## Band gap, density and volume per atom of crystals that contain magnesium

The table below holds 11 crystals that contain magnesium. Its columns give the band gap, density and volume per atom. The values come from calculations with PBE+D2 in Quantum ESPRESSO. The mean atomic mass follows from the formula, not from the calculations.

```
crystal       structure  band gap (eV)  density (g/cm³)  mean atomic mass (u)  volume per atom (Å³)
Mg4N              Pm-3m            0.0            2.292                 22.25                  16.1
MgCl2              R-3m            5.6            2.313                 31.74                  22.8
LiMgAs     half-Heusler            1.3            3.065                 35.39                  19.2
MgO           rock salt            4.8            3.610                 20.15                   9.3
MgTi2O4          spinel            0.0            4.035                 26.29                  10.8
Mg3Sb2            P-3m1            0.2            4.065                 63.29                  25.9
Mg2ZnCdS4          P4mm            0.7            4.147                 44.33                  17.8
MgSe          rock salt            1.8            4.197                 51.64                  20.4
Mg2TeSe          P4/mmm            0.7            4.511                 63.80                  23.5
MgTe          rock salt            0.4            4.813                 75.95                  26.2
Mg2ZnCdO4          P4mm            0.4            5.582                 36.30                  10.8
```

Compare the density with the band gap. No clear pattern connects the two in this table. Compare Mg4N with MgCl2. The density is almost equal, 2.292 g/cm³ against 2.313 g/cm³. The band gap, however, is 0.0 eV against 5.6 eV.